These are calculated values, not measured ones: density of states near the Fermi level, volume per atom and formation energy for 8 crystals of space group P6/mmm, computed with LDA using the unnamed plane-wave code.

| crystal | DOS within 0.2 eV of the Fermi level (states/eV per atom) | volume per atom (Å³) | formation energy (eV/atom) |
|---|---|---|---|
| CeZn2 | 1.9 | 18.384 | -0.230 |
| ThNi2 | 1.1 | 17.113 | -0.410 |
| LaZn2 | 0.8 | 20.689 | -0.320 |
| ThCu2 | 0.7 | 18.021 | -0.171 |
| CaZn2 | 0.7 | 19.756 | -0.278 |
| ThAu2 | 0.6 | 21.456 | -0.752 |
| CuC6 | 0.2 | 8.354 | 0.437 |
| NiC6 | 0.1 | 7.924 | 0.333 |

ThAu2 has the largest volume per atom in the table at 21.456 Å³, and NiC6 the smallest volume per atom at 7.924 Å³. There is a tendency for the volume per atom to be smaller where the formation energy is higher.

Compare CeZn2 with ThNi2: at -0.230 eV/atom against -0.410 eV/atom, the formation energy of CeZn2 is higher, while its volume per atom of 18.384 Å³ is larger than the 17.113 Å³ of ThNi2. Split the table into the 3 crystals that contain zinc and the others: the mean volume per atom is 19.610 Å³ for the first group and 14.574 Å³ for the second.